Runs with PET-OMat-S in UPET give the elastic constant C11 and formation energy of 12 crystals that contain ruthenium shown below.

| crystal | C11 (GPa) | formation energy (eV/atom) |
|---|---|---|
| CuRu (CsCl type) | 229 | 0.44 |
| Co2PdRu (P4/mmm) | 160 | 0.24 |
| Co2RhRu (P4/mmm) | 268 | 0.14 |
| Ru3Ge2 (P-6m2) | 228 | 0.09 |
| AlGaCo2Cu2Ru2 (P4mm) | 190 | -0.01 |
| Ru4SiGe (P-6m2) | 185 | -0.02 |
| NiRuGe4 (R-3m) | 146 | -0.12 |
| AlCu2Ru (R-3m) | 283 | -0.16 |
| CoPd2RuSi8 (R-3m) | 199 | -0.31 |
| Al2Ru (antifluorite) | 176 | -0.32 |
| TiTaRu2 (P4/mmm) | 327 | -0.53 |
| Al8Pt7Ru (Pm-3m) | 198 | -0.92 |

At the top in formation energy stands CuRu with 0.44 eV/atom, at the bottom Al8Pt7Ru with -0.92 eV/atom. The formation energy and the elastic constant C11 show no clear relation here. Of the crystals listed, 4 contain aluminium. Their mean formation energy is -0.35 eV/atom, that of the others -0.01 eV/atom.